Silicon vacancies: maximum shift of a host atom, defect formation energy and outward shift of the neighbours

Here are 14 silicon vacancies. The columns show maximum shift of a host atom, defect formation energy and outward shift of the neighbours. These are calculated values. The method is PET-OMat-S, and the program is UPET 0.3.1.

| crystal | crystal structure | defect | max. shift of a host atom (Å) | defect formation energy (eV) | mean outward shift of neighbours (Å) |
|---|---|---|---|---|---|
| SiGeO4 | Pmmm | Si vacancy (site 1 of 2), cell of 35 atoms | 0.21 | 13.58 | 0.146 |
| Si2GeN4 | Imma | Si vacancy (6-fold site), cell of 27 atoms | 0.23 | 8.46 | 0.186 |
| Si2PbC3 | P3m1 | Si vacancy (site 1 of 4), cell of 35 atoms | 2.17 | 1.86 | -0.796 |
| SiC | Imm2 | Si vacancy, +2.25% biaxial strain in the (110) plane, cell of 31 atoms | 0.23 | 7.63 | 0.204 |
| W3MoSi8 | P2/m | Si vacancy (site 1 of 4), cell of 23 atoms | 0.11 | 2.33 | -0.005 |
| Ti3NbSi3Ge | Pm | Si vacancy (site 2 of 3), cell of 31 atoms | 0.23 | 2.05 | -0.051 |
| Ta3NbSi4C8 | I-4m2 | Si vacancy, cell of 31 atoms | 0.27 | 2.21 | 0.248 |
| Si4SnC5 | R3m | Si vacancy (site 2 of 4), cell of 39 atoms | 0.22 | 6.75 | 0.199 |
| Si3Ge4Sn3 | R3m | Si vacancy (next to 1 Ge and 3 Si), cell of 29 atoms | 2.00 | 0.87 | -0.512 |
| WMo3Si8 | C2/m | Si vacancy (site 4 of 4), cell of 35 atoms | 0.11 | 2.11 | -0.008 |
| Si4Ge | R3m | Si vacancy (site 1 of 8), cell of 39 atoms | 0.49 | 3.19 | -0.148 |
| Si4Ge3Sn2C3 | P3m1 | Si vacancy (site 2 of 4), cell of 35 atoms | 0.41 | 1.92 | 0.111 |
| Ni2Si3 | P6_3/mmc | Si vacancy (6-fold site), cell of 39 atoms | 0.05 | 2.19 | 0.054 |
| MoSi2C3 | P3m1 | Si vacancy (site 2 of 2), cell of 23 atoms | 0.21 | 4.92 | 0.181 |

Among these crystals, the Si vacancy in SiGeO4 has the highest defect formation energy. The Si vacancy in Si3Ge4Sn3 has the lowest one. The outward shift of the neighbours and the defect formation energy tend to rise together. A larger outward shift of the neighbours usually comes with a higher defect formation energy. Some crystals may not follow. The Si vacancy in Ta3NbSi4C8 and the Si vacancy in SiGeO4 break this trend. The Si vacancy in Ta3NbSi4C8 has the larger outward shift of the neighbours of the two, 0.248 Å against 0.146 Å. Yet its defect formation energy is lower: 2.21 eV against 13.58 eV. A further exception follows. For the Si vacancy in Si4Ge3Sn2C3, the outward shift of the neighbours is 0.111 Å. For the Si vacancy in Si4Ge, it is -0.148 Å. So the Si vacancy in Si4Ge3Sn2C3 has the larger outward shift of the neighbours. But the defect formation energy of the Si vacancy in Si4Ge3Sn2C3 is lower, at 1.92 eV against 3.19 eV for the Si vacancy in Si4Ge. Each defect is neutral. The energies assume that atoms go to or come from the pure elements.